Estimated Vickers hardness, elastic constant C44, longitudinal speed of sound and elastic constant C12 of crystals of space group P3m1

This table holds estimated Vickers hardness, elastic constant C44, longitudinal speed of sound and elastic constant C12 for 15 crystals of space group P3m1. The values come from PBEsol calculations in the unnamed plane-wave code. The calculations say nothing about whether all of these crystals can be made. Some have been described only on paper.

```
crystal     estimated Vickers hardness (GPa)  C44 (GPa)  longitudinal speed of sound (km/s)  C12 (GPa)
Al2GaB3N6                              21.09     114.01                                10.5     165.79
GaAlN2                                 16.98      98.61                                 8.5     132.47
AlGaInN3                               12.36      67.11                                 7.0     105.30
Ga2InAsN2                               6.86      43.96                                 5.3      76.81
Al2Ga4P3N3                              9.38      53.43                                 6.8      73.16
GaAlP2                                  7.20      38.47                                 6.8      57.29
B3SbAsP                                17.35     103.31                                 7.5      54.75
In3AsPN                                 4.00      24.72                                 4.3      51.58
Ga5InP6                                 7.13      38.19                                 5.8      51.31
Al4SbAs2P                               5.43      28.69                                 5.7      46.95
In4AsP3                                 4.56      24.83                                 4.6      46.81
Al2InAs2P                               5.51      32.05                                 5.4      46.29
Al6Sb2AsP3                              5.65      32.08                                 6.0      43.92
Ga2BSbAs2                               7.88      44.63                                 5.2      41.50
InAlSb2                                 3.62      19.18                                 4.0      33.94
```

As a rule, a higher longitudinal speed of sound goes with a higher estimated Vickers hardness in this table. Compare Al6Sb2AsP3 and Ga2BSbAs2: the longitudinal speed of sound is 6.0 km/s against 5.2 km/s, the estimated Vickers hardness 5.65 GPa against 7.88 GPa, so Al6Sb2AsP3 combines a higher longitudinal speed of sound with an estimated Vickers hardness that is lower. The tendency also fails for Al4SbAs2P and Ga2InAsN2. Although the longitudinal speed of sound of Al4SbAs2P is higher (5.7 km/s against 5.3 km/s), its estimated Vickers hardness is lower (5.43 GPa against 6.86 GPa for Ga2InAsN2). The longitudinal speed of sound ranges from 4.0 km/s for InAlSb2 to 10.5 km/s for Al2GaB3N6. Mean longitudinal speed of sound: 5.2 km/s for the 7 crystals that contain indium, 7.1 km/s for the rest.